Using GPAW and the r2SCAN method, we computed the volume per atom and density for 10 crystals that contain aluminium, and the table gathers them in one place. One column is different in kind: the mean atomic mass is simply worked out from the formula of each crystal.

\begin{tabular}{lrrr}
\hline
crystal & volume per atom (Å³) & density (g/cm³) & mean atomic mass (u) \\
\hline
AlGa2As3 (I-4m2) & 22.917 & 4.7 & 65.20 \\
Al6CoRhRu4 (P4mm) & 13.049 & 7.7 & 60.67 \\
Al2Co (P4/mmm) & 14.698 & 4.3 & 37.63 \\
Nb3Al3C5 (P6\_3/mmc) & 11.207 & 5.7 & 38.16 \\
Al2GaAs3 (Cm) & 22.930 & 4.2 & 58.08 \\
Al3Pt2 (P-3m1) & 16.039 & 9.8 & 94.22 \\
AlGaIn2Se4 (I-42m) & 25.964 & 5.1 & 80.28 \\
Al2In4SbAs5 (Cm) & 27.430 & 5.1 & 84.13 \\
AlF3 (ReO3 type) & 11.810 & 3.0 & 20.99 \\
SrAl2Bi2 (P6\_3/mmc) & 32.222 & 5.8 & 111.91 \\
\hline
\end{tabular}

- The mean atomic mass and the volume per atom are broadly linked, in that crystals with a higher mean atomic mass mostly show a larger volume per atom.
- One exception is Al3Pt2. Its mean atomic mass of 94.22 u is higher than the 58.08 u of Al2GaAs3, but its volume per atom, at 16.039 Å³, is smaller than that of Al2GaAs3, at 22.930 Å³.
- The 3 crystals that contain arsenic have a mean volume per atom of 24.426 Å³, while the rest average 17.856 Å³.
- The volume per atom ranges from 11.207 Å³ for Nb3Al3C5 up to 32.222 Å³ for SrAl2Bi2.